This record gives calculated band gaps for 9 crystals of space group Fm-3m. The calculations were run in FLEUR MaX-R8.1 with LDA. All calculations used structures previously relaxed at the r2SCAN level. The mean atomic mass was not a result of the calculations. It followed from the chemical formula. With LDA, calculated band gaps were usually underestimated compared with measurement.

| crystal | mean atomic mass (u) | band gap (eV) |
|---|---|---|
| ZrHfPb2O6 | 78 | 2.3 |
| Cs2AgSbCl6 | 71 | 1.1 |
| Cs2AgSbBr6 | 97 | 0.7 |
| La2TiNiO6 | 48 | 0.5 |
| Cs2AgSbI6 | 126 | 0.3 |
| Ca6SiGeO2 | 37 | 0.0 |
| Rh7W | 113 | 0.0 |
| AlPd7 | 96 | 0.0 |
| LaMg3 | 53 | 0.0 |

Across these crystals, the band gap gave no useful indication of the mean atomic mass. For Cs2AgSbCl6 1.1 eV, Cs2AgSbBr6 0.7 eV, Cs2AgSbI6 0.3 eV, with one element moving down its group, each step gave a lower band gap.